## Calculated band gap and transverse speed of sound for crystals that contain calcium

This table holds band gap and transverse speed of sound for 8 crystals that contain calcium. The values come from vdW-DF-cx calculations run in SIESTA 5.4.2.

```
crystal       structure  band gap (eV)  transverse speed of sound (km/s)
CaSiF6            Fm-3m            7.4                             3.258
CaS           rock salt            2.3                             4.031
Ca2SeS           P4/mmm            2.2                             3.443
CaMgGe     half-Heusler            0.9                             3.107
CaZnTe2            R-3m            0.5                             1.983
Ca3PbO            Pm-3m            0.0                             3.127
CaAl2            P6/mmm            0.0                             4.260
BaCaNb2O6         Fm-3m            0.0                             3.979
```

Knowing the band gap of a crystal in this table tells little about its transverse speed of sound. Of all entries, CaAl2 has the highest transverse speed of sound (4.260 km/s) and CaZnTe2 the lowest transverse speed of sound (1.983 km/s).